### Poisson's ratio, longitudinal speed of sound, transverse speed of sound and estimated Vickers hardness in crystals of four elements, calculated values

Listed below are 14 crystals of four elements with their Poisson's ratio, longitudinal speed of sound, transverse speed of sound and estimated Vickers hardness, all calculated in MACE with MACE-MPA-0.

```json
[
  {"crystal": "Si3GeSnC5 (C222_1)", "Poisson's ratio": 0.243, "longitudinal speed of sound (km/s)": 8.378, "transverse speed of sound (km/s)": 4.9, "estimated Vickers hardness (GPa)": 16.80},
  {"crystal": "Ga8Sb3As3P2 (P3m1)", "Poisson's ratio": 0.281, "longitudinal speed of sound (km/s)": 4.404, "transverse speed of sound (km/s)": 2.4, "estimated Vickers hardness (GPa)": 4.43},
  {"crystal": "AlGa3Sb3As (P3m1)", "Poisson's ratio": 0.282, "longitudinal speed of sound (km/s)": 4.215, "transverse speed of sound (km/s)": 2.3, "estimated Vickers hardness (GPa)": 4.03},
  {"crystal": "AlGaInN3 (Imm2)", "Poisson's ratio": 0.282, "longitudinal speed of sound (km/s)": 6.862, "transverse speed of sound (km/s)": 3.8, "estimated Vickers hardness (GPa)": 12.06},
  {"crystal": "AlGa2In2P5 (R3m)", "Poisson's ratio": 0.293, "longitudinal speed of sound (km/s)": 5.624, "transverse speed of sound (km/s)": 3.0, "estimated Vickers hardness (GPa)": 5.52},
  {"crystal": "AlGaInP3 (P3m1)", "Poisson's ratio": 0.296, "longitudinal speed of sound (km/s)": 5.952, "transverse speed of sound (km/s)": 3.2, "estimated Vickers hardness (GPa)": 5.75},
  {"crystal": "Al3Ga2As3P2 (Cm)", "Poisson's ratio": 0.296, "longitudinal speed of sound (km/s)": 5.991, "transverse speed of sound (km/s)": 3.2, "estimated Vickers hardness (GPa)": 5.92},
  {"crystal": "AlGaIn6N8 (P3m1)", "Poisson's ratio": 0.296, "longitudinal speed of sound (km/s)": 5.759, "transverse speed of sound (km/s)": 3.1, "estimated Vickers hardness (GPa)": 9.19},
  {"crystal": "Al4B2As5P (Cm)", "Poisson's ratio": 0.309, "longitudinal speed of sound (km/s)": 5.688, "transverse speed of sound (km/s)": 3.0, "estimated Vickers hardness (GPa)": 5.08},
  {"crystal": "Al2GaIn3As6 (P-4m2)", "Poisson's ratio": 0.316, "longitudinal speed of sound (km/s)": 4.448, "transverse speed of sound (km/s)": 2.3, "estimated Vickers hardness (GPa)": 3.86},
  {"crystal": "Si3Ge2SnC2 (P3m1)", "Poisson's ratio": 0.316, "longitudinal speed of sound (km/s)": 5.774, "transverse speed of sound (km/s)": 3.0, "estimated Vickers hardness (GPa)": 6.01},
  {"crystal": "GaIn4As4P (I-4m2)", "Poisson's ratio": 0.317, "longitudinal speed of sound (km/s)": 4.154, "transverse speed of sound (km/s)": 2.2, "estimated Vickers hardness (GPa)": 3.58},
  {"crystal": "Al7BSb4As4 (Pm)", "Poisson's ratio": 0.323, "longitudinal speed of sound (km/s)": 4.812, "transverse speed of sound (km/s)": 2.5, "estimated Vickers hardness (GPa)": 3.71},
  {"crystal": "Si2Ge3Sn2C (Pmm2)", "Poisson's ratio": 0.365, "longitudinal speed of sound (km/s)": 3.991, "transverse speed of sound (km/s)": 1.8, "estimated Vickers hardness (GPa)": 2.57}
]
```

As a rule, the estimated Vickers hardness is higher where the transverse speed of sound is higher, with some exceptions. Compared with Si3Ge2SnC2, AlGaInP3 has the higher transverse speed of sound (3.2 km/s against 3.0 km/s) and still the lower estimated Vickers hardness (5.75 GPa against 6.01 GPa). Crystals that contain arsenic, 7 in number, average 4.37 GPa in estimated Vickers hardness. The remaining ones average 8.27 GPa. At 16.80 GPa, the estimated Vickers hardness of Si3GeSnC5 is the highest in the table. That of Si2Ge3Sn2C, at 2.57 GPa, is the lowest.

Calculations of this kind do not show whether all of these crystals can be made, and some exist only on paper.